We begin with a table of 13 crystals of space group R-3 that contain selenium and their density and lattice parameter a. The values come from calculations with PBE+D3(BJ), carried out in VASP 6.6.1. The mean atomic mass in the table is not a result of the calculations. It follows directly from the formula.

\begin{tabular}{lrrr}
\hline
crystal & mean atomic mass (u) & density (g/cm³) & a (Å) \\
\hline
CaSbSe3 & 79.8 & 4.595 & 6.9467 \\
TiPSe3 & 63.2 & 4.961 & 6.2539 \\
SrSbSe3 & 89.3 & 4.696 & 7.1848 \\
AgBiP2Se6 & 85.3 & 5.722 & 6.6388 \\
Pt2SnSe6 & 109.2 & 8.413 & 6.5898 \\
Zr2HfSe6 & 92.8 & 6.339 & 6.4591 \\
MgSe3N & 55.0 & 4.634 & 5.9738 \\
AsHSe3 & 62.6 & 5.837 & 6.3956 \\
PtSn2Se6 & 100.7 & 7.051 & 6.6039 \\
Hf2TiSe6 & 97.6 & 7.052 & 6.3078 \\
MgSbSe3 & 76.6 & 4.937 & 6.6453 \\
TiSn2Se6 & 84.3 & 5.841 & 6.5859 \\
BeSbSe3 & 73.5 & 5.521 & 6.4106 \\
\hline
\end{tabular}

If we compare the density with the mean atomic mass, we see a general tendency for a higher density to come with a higher mean atomic mass. The tendency is not without exceptions. Compare AsHSe3 with SrSbSe3: the density of AsHSe3, 5.837 g/cm³, is higher than the 4.696 g/cm³ of SrSbSe3, and yet the mean atomic mass of AsHSe3, 62.6 u, is lower than that of SrSbSe3, 89.3 u.

Why is SrSbSe3 the less dense crystal when its atoms are heavier? Density equals the mean atomic mass divided by the volume per atom, and in SrSbSe3 each atom has more room: 31.560 Å³ compared with 17.800 Å³ for AsHSe3. That accounts for it. The tendency does not hold for TiPSe3 and CaSbSe3 either. Of the two, TiPSe3 has the higher density, 4.961 g/cm³ against 4.595 g/cm³ for CaSbSe3, while its mean atomic mass, 63.2 u, is lower than the 79.8 u found for CaSbSe3. CaSbSe3 has heavier atoms than TiPSe3, yet it is less dense. This follows from the room its atoms occupy, 28.818 Å³ per atom against 21.139 Å³, since density is the mean atomic mass divided by the volume per atom. Although CaSbSe3 and MgSe3N differ little in density (4.595 g/cm³ against 4.634 g/cm³), their mean atomic masses are clearly apart: 79.8 u against 55.0 u. Among the crystals, 3 contain tin. Their mean density is 7.102 g/cm³, against 5.429 g/cm³ for the other crystals. Of all the crystals listed, Pt2SnSe6 has the highest density, at 8.413 g/cm³. The lowest density belongs to CaSbSe3, at 4.595 g/cm³.